The table lists the surface energy and mean nearest-neighbour distance of 9 films that contain silver. All values were calculated with PET-OMat-S in UPET 0.3.1.

| crystal | crystal structure | film | surface energy (J/m²) | mean nearest-neighbour distance (Å) |
|---|---|---|---|---|
| InAgS2(11-20) | P3m1 | 4.1 Å | 0.15 | 2.43 |
| LiAgF2(110) | I-42d | 7.3 Å | 0.31 | 1.92 |
| In3Ag2(10-10) | P-3m1 | 12.4 Å | 0.53 | 2.87 |
| SrAg2(110) | Imma | 10.3 Å | 0.62 | 2.97 |
| AgPd2Sn2(11-20) | P3m1 | 6.7 Å | 0.74 | 2.73 |
| Al5Cu3Ag2(010) | C2/m | 6.2 Å | 1.04 | 2.55 |
| CoAg(10-10) | R-3m | 5.4 Å | 1.06 | 2.48 |
| CoCu3Ag(010) | Imm2 | 7.3 Å | 1.51 | 2.53 |
| Ni5Ag2(100) | C2/m | 15.3 Å | 1.64 | 2.46 |

In this table, the surface energy and the mean nearest-neighbour distance do not seem to be related. Of all the crystals, SrAg2(110) has the largest mean nearest-neighbour distance (2.97 Å). LiAgF2(110) has the smallest mean nearest-neighbour distance (1.92 Å).